### Computed band gap and formation energy across crystals of space group I-42d

Calculated with rev-vdW-DF2 in CP2K 2026.2, the band gap and formation energy of 10 crystals of space group I-42d are collected in the table below.

```
crystal  band gap (eV)  formation energy (eV/atom)
GaCuS2            0.45                       -0.68
LiBS2             2.37                       -0.93
LiGaSe2           1.87                       -0.90
LiGaS2            2.75                       -1.15
AuBS2             1.32                       -0.17
GaAuS2            0.00                       -0.43
LiAlS2            3.59                       -1.45
ZnSnAs2           0.00                       -0.14
GaAuTe2           0.00                       -0.23
InAuTe2           0.00                       -0.22
```

Crystals with a larger band gap mostly have a lower formation energy, though not in every case. One exception: AuBS2 has the larger band gap (1.32 eV against 0.00 eV for GaAuS2), yet its formation energy (-0.17 eV/atom) is higher than that of GaAuS2 (-0.43 eV/atom). The series LiBS2 2.37 eV, LiAlS2 3.59 eV, LiGaS2 2.75 eV replaces one element by the next one down its group. Band gap goes up at some steps and down at others. For the 4 entries that contain lithium, the mean band gap comes to 2.65 eV. For the rest it is 0.30 eV.